### Table of distance to the site's neighbours, density of states near the Fermi level and change in volume per atom, point defects in crystals that contain silicon

The table below lists the distance to the site's neighbours, density of states near the Fermi level and change in volume per atom of 9 point defects in crystals that contain silicon, calculated with PBE in VASP.

| crystal | crystal structure | defect | mean distance to neighbours (Å) | DOS within 0.4 eV of the Fermi level (states/eV per atom) | change in volume (%) |
|---|---|---|---|---|---|
| NiMoSi | half-Heusler | Al-doped, cell of 24 atoms | 2.4777 | 1.007 | 0.59 |
| LaRu2Si2 | I4/mmm | Pt-doped, cell of 25 atoms | 2.4620 | 0.468 | -0.02 |
| Ni2Si | Pnma | 25% Al | 2.4728 | 0.439 | 1.00 |
| TiSi | Pnma | 12.5% Ge | 2.6211 | 0.428 | 1.05 |
| NiSi2 | R-3m | 6.25% Sb, −2% biaxial strain in the (111) plane | 2.6827 | 0.342 | 3.72 |
| Ni4SiGe3 | Pm | 16.7% Al | 2.4550 | 0.305 | -0.49 |
| Si3C | P-4m2 | 4.17% Al | 2.3818 | 0.207 | -0.27 |
| SiGe2Sn3 | P3m1 | N-doped, cell of 24 atoms | 2.2749 | 0.198 | -3.87 |
| Si5Ge2SnC4 | P3m1 | N-doped, cell of 36 atoms | 2.0403 | 0.194 | 0.28 |

Of the crystals in the table, Al-doped NiMoSi has the highest density of states near the Fermi level (1.007 states/eV per atom) and N-doped Si5Ge2SnC4 the lowest (0.194 states/eV per atom). There is a general tendency for the density of states near the Fermi level to be higher in crystals whose distance to the site's neighbours is larger.

Comparing NiSi2 with 6.25% Sb with Pt-doped LaRu2Si2 gives a counterexample. The distance to the site's neighbours is larger for NiSi2 with 6.25% Sb (2.6827 Å against 2.4620 Å), while the density of states near the Fermi level is lower (0.342 states/eV per atom against 0.468 states/eV per atom). Of the crystals in the table, 3 contain germanium. Their mean density of states near the Fermi level is 0.232 states/eV per atom, while that of the other crystals is 0.482 states/eV per atom. Al-doped NiMoSi and Pt-doped LaRu2Si2 have nearly the same distance to the site's neighbours (2.4777 Å and 2.4620 Å) but clearly different values of the density of states near the Fermi level (1.007 states/eV per atom and 0.468 states/eV per atom).